# Crystals of space group Pm: shear modulus and minimum optical phonon frequency

We calculate the shear modulus and minimum optical phonon frequency of 8 crystals of space group Pm with PET-MAD-S 1.6 in UPET 0.3.1 and collect the values in the table below.

```
crystal,shear modulus (GPa),min. optical phonon at Γ (cm⁻¹)
CuAg5Ge2,17.00,44
Ti3MoSi3Ge,66.90,118
Ti3VB4,169.29,243
Al6Cu3Pt,73.89,106
LiAg5Pb2,16.40,49
Hf3Pt4Si,38.89,45
NaScAl4,23.89,79
ZrHfSiGe,76.51,99
```

In most pairs of crystals, the one with the higher minimum optical phonon frequency also has the higher shear modulus. Ti3MoSi3Ge breaks the pattern relative to ZrHfSiGe. Its minimum optical phonon frequency is higher (118 cm⁻¹ against 99 cm⁻¹), and still its shear modulus is lower (66.90 GPa against 76.51 GPa). The minimum optical phonon frequency ranges from 44 cm⁻¹ for CuAg5Ge2 to 243 cm⁻¹ for Ti3VB4.